Table of crystals of space group P3m1 with their effective electron mass and mean nearest-neighbour distance

Below you'll find effective electron mass and mean nearest-neighbour distance for 12 crystals of space group P3m1. These are calculated values (PBE+D3, run in SIESTA). The mean atomic mass is taken from the formula, not from any of the calculations.

```
crystal     electron mass (mₑ)  mean nearest-neighbour distance (Å)  mean atomic mass (u)
LiAuIBr                    0.2                                2.712                 102.7
Ga4TeSe2S                  0.1                                2.490                  74.6
Cd5SnSe4S2                 0.2                                2.619                  88.4
MgZnPI                     0.2                                2.469                  61.9
Cd5HgSe4S2                 0.1                                2.588                  95.2
MgZnO2                     0.2                                1.992                  30.4
ZnPbTe2                    0.6                                2.825                 131.9
MgCd5Se4S2                 0.1                                2.573                  80.5
Cd2PbTe3                   0.2                                2.896                 135.8
ZnCd5Se4S2                 0.1                                2.543                  84.0
Zn2TeSe                    0.1                                2.530                  84.3
Ga4TeSeS2                  0.1                                2.469                  68.7
```

There is a general tendency for the mean nearest-neighbour distance to be larger where the mean atomic mass is higher, with some exceptions. One exception is Zn2TeSe compared with MgCd5Se4S2: the mean atomic mass of Zn2TeSe is higher (84.3 u against 80.5 u), but its mean nearest-neighbour distance is smaller, at 2.530 Å against 2.573 Å.

Bear in mind that some of these crystals exist only on paper, and calculations like these don't show which ones can be made.